For 17 chlorine vacancies, the table gives the outward shift of the neighbours, maximum shift of a host atom, maximum gap near the Fermi level and defect formation energy. The calculations used PBE as implemented in VASP 6.6.1.

| crystal | crystal structure | defect | mean outward shift of neighbours (Å) | max. shift of a host atom (Å) | max. gap near the Fermi level (eV) | defect formation energy (eV) |
|---|---|---|---|---|---|---|
| TlCl | rock salt | Cl vacancy, cell of 31 atoms | -0.072 | 0.1 | 1.8 | 3.128 |
| KCl | rock salt | Cl vacancy, cell of 31 atoms | 0.029 | 0.0 | 4.1 | 4.454 |
| KAuCl4 | P2_1/c | Cl vacancy (site 2 of 4), cell of 23 atoms | 0.004 | 0.3 | 2.2 | 1.400 |
| CsMgCl3 | P6_3/mmc | Cl vacancy, cell of 29 atoms | -0.034 | 0.1 | 3.5 | 4.266 |
| Li2MnCl4 | I4/mmm | Cl vacancy (5-fold site), cell of 27 atoms | 0.247 | 0.3 | 2.3 | 4.032 |
| RbClO3 | R3m | Cl vacancy, cell of 34 atoms | -0.439 | 1.2 | 2.8 | 1.260 |
| YClO | P4/nmm | Cl vacancy, cell of 23 atoms | -0.037 | 0.2 | 3.3 | 3.917 |
| Ca6BiPCl6 | P4/mmm | Cl vacancy (site 2 of 3), cell of 27 atoms | 0.049 | 0.0 | 1.0 | 4.360 |
| Ag4Br3Cl | Pm-3m | Cl vacancy, cell of 31 atoms | 0.126 | 0.3 | 0.6 | 2.495 |
| AgCl | rock salt | Cl vacancy, cell of 31 atoms | -0.736 | 0.8 | 1.3 | 0.648 |
| Ag2BrCl | R-3m | Cl vacancy, −1.5% biaxial strain in the (0001) plane, cell of 27 atoms | 0.309 | 0.4 | 0.6 | 2.682 |
| AlCl3 | R-3c | Cl vacancy, cell of 31 atoms | 0.224 | 0.3 | 3.0 | 3.464 |
| Cd2HgCl6 | – | Cl vacancy (next to 3 Cd), sheet, cell of 26 atoms | 0.346 | 0.4 | 2.4 | 2.590 |
| Cs2CrAgCl6 | P-3m1 | Cl vacancy, cell of 29 atoms | 0.045 | 0.4 | 0.5 | 2.097 |
| KLaCl4 | R-3m | Cl vacancy (4-fold site), cell of 23 atoms | 0.169 | 0.2 | 4.4 | 4.122 |
| NaAg3Br2Cl2 | P4mm | Cl vacancy (next to 5 Ag and 1 Na), cell of 31 atoms | -0.559 | 1.2 | 1.0 | 2.033 |
| Mg2PCl | P3m1 | Cl vacancy, cell of 35 atoms | -0.222 | 0.2 | 0.6 | 4.057 |

Of all entries, the Cl vacancy in KCl has the highest defect formation energy (4.454 eV). The Cl vacancy in AgCl has the lowest (0.648 eV). The defect formation energy tends to fall as the maximum shift of a host atom rises. The tendency does not hold for the Cl vacancy in Ag2BrCl and the Cl vacancy in KAuCl4. Although the maximum shift of a host atom of the Cl vacancy in Ag2BrCl is larger (0.4 Å against 0.3 Å), its defect formation energy is higher (2.682 eV against 1.400 eV). A second deviation occurs for the Cl vacancy in Li2MnCl4 and the Cl vacancy in TlCl. Although the maximum shift of a host atom of the Cl vacancy in Li2MnCl4 is larger (0.3 Å against 0.1 Å), its defect formation energy is higher (4.032 eV against 3.128 eV). Averaged over the 5 crystals that contain silver, the defect formation energy is 1.991 eV. The other crystals average 3.421 eV. Defect energies are given for neutral defects, with atoms exchanged with the pure elements.